## Band gap and mean nearest-neighbour distance across sheets that contain selenium

The table lists band gap and mean nearest-neighbour distance for 11 sheets that contain selenium. We compute every value with rev-vdW-DF2, running VASP 6.6.1.

```
crystal,form,band gap (eV),mean nearest-neighbour distance (Å)
BiSbSe3,"parallel, Se over a deeper Se",0.358,2.879
GaTlTeSe,3 layers,0.000,2.692
GaAsTeSe2,single layer,0.000,2.641
WTeSe,"parallel, Se over W",0.904,2.615
PtTeSe,2 layers,0.000,2.612
TiSe2,"turned 180°, Se over a deeper Se",0.000,2.554
Ga2TeSe,2 layers,0.803,2.522
Pd2TeSe3,2 layers,0.525,2.486
W3Se5S,single layer,1.632,2.484
Pt4Se7S,single layer,1.330,2.483
PtSnP2Se6,single layer,0.981,2.301
```

If we scan the mean nearest-neighbour distance column, BiSbSe3 comes out on top and PtSnP2Se6 ends up at the bottom. If we compare any two crystals, the one with the larger mean nearest-neighbour distance most often has the smaller band gap. One exception shows up with BiSbSe3 and PtTeSe: BiSbSe3 has the larger mean nearest-neighbour distance (2.879 Å against 2.612 Å), and still its band gap is larger, 0.358 eV against 0.000 eV.